## Maximum atomic spin moment, maximum shift of a host atom and outward shift of the neighbours in point defects in crystals that contain gallium

For 9 point defects in crystals that contain gallium, the maximum atomic spin moment, maximum shift of a host atom and outward shift of the neighbours were calculated with PBE using the unnamed plane-wave code, and the results are collected in the following table.

| crystal | crystal structure | defect | max. spin moment of an atom (μB) | max. shift of a host atom (Å) | mean outward shift of neighbours (Å) |
|---|---|---|---|---|---|
| AlGa2N3 | P6_3mc | Ga vacancy (site 2 of 2), cell of 47 atoms | 0.51 | 0.227 | 0.18 |
| Al2GaP3 | Cm | Ga vacancy (site 2 of 2), cell of 23 atoms | 0.25 | 0.858 | 0.29 |
| ScGa3O6 | Cm | Ga vacancy (site 1 of 3), cell of 29 atoms | 0.64 | 0.363 | 0.21 |
| GaInCuO4 | R3m | Ga vacancy, cell of 27 atoms | 0.66 | 0.302 | 0.19 |
| ScGaIn2O6 | R3 | Sc vacancy, cell of 39 atoms | 0.46 | 0.373 | 0.21 |
| YAlGa4N6 | Cm | Ga vacancy (site 2 of 2), cell of 35 atoms | 0.50 | 0.207 | 0.12 |
| MgGa2O4 | Imma | Ga vacancy (4-fold site), cell of 27 atoms | 0.54 | 0.220 | 0.21 |
| Sr6GaN5 | P6_3/mcm | Sr vacancy, cell of 23 atoms | 0.45 | 0.404 | 0.20 |
| GaIn3N4 | P-43m | Ga vacancy, cell of 31 atoms | 0.47 | 0.425 | 0.42 |

The maximum shift of a host atom and the maximum atomic spin moment tend to move in opposite directions: most crystals with a larger maximum shift of a host atom have a smaller maximum atomic spin moment. The comparison of the Ga vacancy in ScGa3O6 with the Ga vacancy in YAlGa4N6 runs against this pattern. Although the Ga vacancy in ScGa3O6 has a larger maximum shift of a host atom (0.363 Å versus 0.207 Å), its maximum atomic spin moment of 0.64 μB is larger than that of the Ga vacancy in YAlGa4N6 (0.50 μB). The Ga vacancy in GaInCuO4 and the Ga vacancy in MgGa2O4 also do not follow the tendency. Of the two, the Ga vacancy in GaInCuO4 has the larger maximum shift of a host atom, 0.302 Å against 0.220 Å. Its maximum atomic spin moment, however, is larger, at 0.66 μB against 0.54 μB for the Ga vacancy in MgGa2O4. Averaged over the 4 crystals that contain oxygen, the maximum atomic spin moment is 0.58 μB. For the remaining crystals the mean is 0.44 μB.